Worked example on crystals of space group Pnma: band gaps

The values in the table were not taken from experiment but calculated with HSEsol in VASP: they gave the band gaps of 9 crystals of space group Pnma. All crystal structures had been relaxed beforehand with PBEsol. The mean atomic mass needed no calculation of the kind described above, since it followed from the formula alone.

| crystal | band gap (eV) | mean atomic mass (u) |
|---|---|---|
| SrSnS3 | 1.451 | 60.50 |
| CuSbS2 | 1.441 | 62.36 |
| LuYO3 | 6.056 | 62.37 |
| Sr2Si | 0.727 | 67.78 |
| LaLuO3 | 6.284 | 72.38 |
| HfSnS3 | 1.420 | 78.68 |
| AlInTe2 | 0.160 | 99.25 |
| HfPdSi | 0.000 | 104.33 |
| HfPtSi | 0.000 | 133.89 |

Crystals with a higher mean atomic mass mostly had a smaller band gap, though the tendency was not strict. Comparing LaLuO3 with CuSbS2 gave a counterexample. The mean atomic mass of LaLuO3, 72.38 u, was higher than that of CuSbS2, 62.36 u, whereas its band gap, 6.284 eV, was larger than the 1.441 eV found for CuSbS2.